### Gap between filled and empty levels, maximum shift of a host atom and outward shift of the neighbours of point defects in crystals that contain sulfur

For 9 point defects in crystals that contain sulfur I calculated the gap between filled and empty levels, maximum shift of a host atom and outward shift of the neighbours with r2SCAN+D3(BJ), using the unnamed code. The results are in the table below.

```
crystal     crystal structure                                               defect  gap between filled and empty levels (eV)  max. shift of a host atom (Å)  mean outward shift of neighbours (Å)
Zr2TiSe4S2               P3m1           Se vacancy (site 2 of 4), cell of 35 atoms                                     0.000                          0.043                                  0.04
WMoSe2S2                   Cm                          W vacancy, cell of 35 atoms                                     0.000                          0.135                                  0.01
HfSn3S8                    Cm            S vacancy (site 8 of 8), cell of 23 atoms                                     0.000                          0.593                                  0.03
W2Mo3Se7S3                 Cm   W vacancy (next to 3 S and 3 Se), cell of 29 atoms                                     0.046                          0.484                                  0.05
Mo2SeS3                    Pm  Mo vacancy (next to 4 S and 2 Se), cell of 35 atoms                                     0.196                          0.148                                  0.01
ZrTiSe2S2                P3m1    S-on-Se antisite (next to 3 Ti), cell of 24 atoms                                     0.334                          0.034                                 -0.03
Zr3Se4S2                P-3m1   Se-on-Zr antisite (next to 6 Se), cell of 36 atoms                                     0.742                          0.044                                 -0.04
ZrHf3S8                  C2/m    Zr-on-Hf antisite (site 1 of 2), cell of 24 atoms                                     1.203                          0.018                                  0.02
Zn2Cd2SeS3                R3m                   S-on-Se antisite, cell of 32 atoms                                     1.704                          0.079                                 -0.08
```

- Outward shift of the neighbours ranges from -0.08 Å for the S-on-Se antisite in Zn2Cd2SeS3 up to 0.05 Å for the W vacancy in W2Mo3Se7S3.
- I see a general tendency for a larger gap between filled and empty levels to go with a smaller outward shift of the neighbours.
- One exception is the W vacancy in W2Mo3Se7S3: its gap between filled and empty levels is larger than that of the W vacancy in WMoSe2S2 (0.046 eV against 0.000 eV), yet its outward shift of the neighbours is larger (0.05 Å against 0.01 Å).